Below, refractive index, static permittivity, band gap and birefringence for 14 crystals that contain barium. All of it was calculated in the unnamed plane-wave code at the r2SCAN+D3(BJ) level.

\begin{tabular}{lrrrrr}
\hline
crystal & structure & long-wavelength refractive index & static relative permittivity & band gap (eV) & birefringence, extraordinary less ordinary index \\
\hline
BaClF & P4/nmm & 1.68 & 8.00 & 5.9 & -0.012 \\
BaTiF6 & R-3m & 1.60 & 10.13 & 5.1 & 0.042 \\
BaBiAsO6 & P312 & 1.95 & 11.44 & 2.3 & -0.274 \\
BaSr5O6 & P-62m & 1.94 & 14.39 & 3.4 & 0.035 \\
Ba2SnO4 & I4/mmm & 2.00 & 16.78 & 3.5 & 0.030 \\
Ba2SiGeN4 & I-4 & 2.38 & 18.61 & 2.8 & -0.102 \\
Ba2LuSbO6 & Fm-3m & 2.01 & 19.59 & 4.5 & 0.000 \\
Ba2YSbO6 & Fm-3m & 1.99 & 20.87 & 4.9 & 0.000 \\
BaO & NiAs type & 2.05 & 22.04 & 2.9 & 0.046 \\
Ba2ZrPdO6 & Fm-3m & 2.53 & 22.95 & 1.5 & 0.000 \\
BaYSe2F & P4/mmm & 2.25 & 26.04 & 2.0 & -0.318 \\
BaSrZrPdO6 & F-43m & 2.46 & 26.68 & 1.6 & 0.000 \\
Ba2GeO4 & I4/mmm & 2.04 & 28.38 & 3.2 & -0.024 \\
Ba2LaSbO6 & Fm-3m & 2.00 & 34.14 & 5.0 & 0.000 \\
\hline
\end{tabular}

BaClF has the largest band gap in the table, 5.9 eV, while Ba2ZrPdO6 has the smallest, 1.5 eV. As the band gap goes up, the refractive index mostly goes down. Ba2LuSbO6 breaks this: its band gap is larger than that of BaBiAsO6, 4.5 eV against 2.3 eV, yet its refractive index is higher, 2.01 against 1.95. The same thing happens with Ba2LaSbO6 and BaSr5O6. Ba2LaSbO6 has the larger band gap of the two, 5.0 eV compared with 3.4 eV, and still its refractive index of 2.00 is higher than that of BaSr5O6, which is 1.94. The mean band gap is 4.8 eV for the 3 crystals that contain antimony and 3.1 eV for all the others.